Calculated substitution energy, distance to the site's neighbours and change in volume per atom of zinc-doped crystals

The table below lists the substitution energy, distance to the site's neighbours and change in volume per atom of 11 zinc-doped crystals. All values were calculated with r2SCAN using VASP.

| crystal | crystal structure | defect | substitution energy (eV) | mean distance to neighbours (Å) | change in volume (%) |
|---|---|---|---|---|---|
| Al2O3 | R3m | Zn-doped, cell of 35 atoms | 5.70 | 2.105 | 1.12 |
| MgO | rock salt | Zn-doped, cell of 32 atoms | 2.95 | 2.127 | 0.38 |
| KNa2BN2 | I4/mmm | Zn-doped, cell of 30 atoms | 2.07 | 2.105 | 0.31 |
| Al2InP3 | P3m1 | Zn-doped, cell of 24 atoms | 1.53 | 2.383 | -0.40 |
| Al2Ru | Fddd | Zn-doped, cell of 24 atoms | 1.26 | 2.639 | -0.08 |
| V2AlC | P6_3/mmc | Zn-doped, cell of 32 atoms | 0.64 | 2.804 | 0.04 |
| Al5Co2 | P6_3/mmc | Zn-doped, cell of 28 atoms | 0.60 | 2.785 | -0.21 |
| AlIn2Sb2As | P3m1 | Zn-doped, cell of 24 atoms | 0.38 | 2.625 | -0.89 |
| CdS | rock salt | Zn-doped, cell of 32 atoms | 0.26 | 2.667 | -0.57 |
| LaMgNi4 | F-43m | Zn-doped, cell of 24 atoms | 0.02 | 2.947 | -0.81 |
| Al3Ni | Pmmm | Zn-doped, cell of 32 atoms | -0.01 | 2.713 | -0.67 |

In general, a higher substitution energy is accompanied by a smaller distance to the site's neighbours, although the relation is not strict. The tendency does not hold for Zn-doped V2AlC and Zn-doped CdS. Here Zn-doped V2AlC has the higher substitution energy (0.64 eV, against 0.26 eV for Zn-doped CdS), but its distance to the site's neighbours, 2.804 Å, is larger than the 2.667 Å found for Zn-doped CdS.